**Calculated minimum direct gaps for crystals of space group Cc**

This table holds calculated minimum direct gaps for 11 crystals of space group Cc. The calculations used GLLB-SC and were run in GPAW. For the structures, I used the result of a relaxation with PBEsol done before these runs. The mean atomic mass is fixed by the formula of each crystal, so it is not an output of the calculations.

| crystal | mean atomic mass (u) | minimum direct gap (eV) |
|---|---|---|
| SiO2 | 20.0 | 10.0 |
| Si2GeN4 | 26.4 | 5.4 |
| Si2CSO | 23.2 | 4.8 |
| RbCdH2I3O | 74.6 | 4.4 |
| Ge2SiN4 | 32.8 | 4.3 |
| HfSi2N4 | 41.5 | 3.9 |
| In2S3 | 65.2 | 3.1 |
| Cd4SiS6 | 60.9 | 3.0 |
| Ga2SeS2 | 56.5 | 2.3 |
| BaSeS | 82.8 | 2.1 |
| Cu2GeS3 | 49.3 | 0.9 |

Of the crystals in the table, SiO2 has the largest minimum direct gap, at 10.0 eV, and Cu2GeS3 has the smallest minimum direct gap, at 0.9 eV. Crystals with a larger minimum direct gap mostly have a lower mean atomic mass.

RbCdH2I3O does not follow this: its minimum direct gap is larger than that of Cu2GeS3 (4.4 eV against 0.9 eV), yet its mean atomic mass is higher (74.6 u against 49.3 u). For the crystals that contain oxygen, 3 in all, the mean minimum direct gap comes to 6.4 eV, against 3.1 eV for the remaining ones.